Each row is one of 12 crystals that contain iron. The columns give formation energy, volume per atom and density. Every value was calculated with SevenNet-l3i5, using SevenNet 0.13.0.

| crystal | formation energy (eV/atom) | volume per atom (Å³) | density (g/cm³) |
|---|---|---|---|
| FeSi (P6/mmm) | −0.43 | 13.21 | 5.3 |
| MnFeAs (P4/nmm) | −0.20 | 13.23 | 7.8 |
| Fe2NiPt (P4/mmm) | −0.18 | 12.60 | 12.0 |
| MnFe3CoPd3 (Pmm2) | −0.06 | 13.53 | 9.2 |
| Fe5Ni3B4 (Pm) | −0.29 | 8.94 | 7.7 |
| FeCo2Ge (Heusler) | −0.23 | 11.79 | 8.7 |
| KFe2As2 (I4/mmm) | −0.34 | 20.04 | 5.0 |
| Fe2Ni3Ag3 (P4mm) | 0.17 | 13.91 | 9.1 |
| Fe3Ni7PdPt (Pmmm) | −0.08 | 11.89 | 10.2 |
| FeCo2Pt (P2/m) | −0.07 | 12.62 | 12.1 |
| Fe3Ni8Pt (Pmmm) | −0.10 | 11.51 | 10.0 |
| FeCoGe2 (P2_1) | −0.18 | 12.61 | 8.6 |

The trend is positive. A higher density usually comes with a higher formation energy. Fe2NiPt goes against this trend. Its density is higher than that of Fe2Ni3Ag3, 12.0 g/cm³ against 9.1 g/cm³. Yet its formation energy is lower, −0.18 eV/atom against 0.17 eV/atom. No crystal here exceeds Fe2Ni3Ag3 in formation energy, at 0.17 eV/atom. None falls below FeSi, at −0.43 eV/atom.